Below are 12 point defects in crystals that contain tellurium. For each one, the table shows the maximum gap near the Fermi level and change in volume per atom that come out of our PBEsol calculations in SIESTA 5.4.2.

```
crystal,crystal structure,defect,max. gap near the Fermi level (eV),change in volume (%)
Ge2Sn2Te3Se,Cm,8.33% Br,0.2,0.014
CdHg6Te5Se2,R3m,20% Sb,0.3,-0.665
Cd2TeSe,P-4m2,12.5% Sb,0.3,-0.168
ZnTe,P6_222,8.33% Bi,0.4,0.493
Pb2TeS,R-3m,14.3% As,0.5,-1.865
Zn4Te2SeS,P3m1,"Cd-doped, cell of 32 atoms",0.5,1.347
Zn2Cd2TeSe3,P3m1,12.5% Al,0.5,0.062
ZnCd2Te3,P3m1,"Hg-doped, cell of 24 atoms",0.6,0.161
ZnCdTe2,R3m,6.25% I,0.7,2.189
Zn2TeS,P3m1,6.25% Al,0.7,1.219
Zn5CdTe6,Cm,20% Li,1.4,-0.157
KLiTe,P4/nmm,"As-doped, −1% biaxial strain in the (001) plane, cell of 24 atoms",2.1,-0.768
```

Sorting by maximum gap near the Fermi level doesn't sort the crystals by change in volume per atom in any clear way. The 7 crystals that contain zinc have a mean change in volume per atom of 0.759 %, and the others have one of -0.690 %. Of all these crystals, Pb2TeS with 14.3% As shows the smallest change in volume per atom at -1.865 %, while ZnCdTe2 with 6.25% I reaches 2.189 %, the largest change in volume per atom here.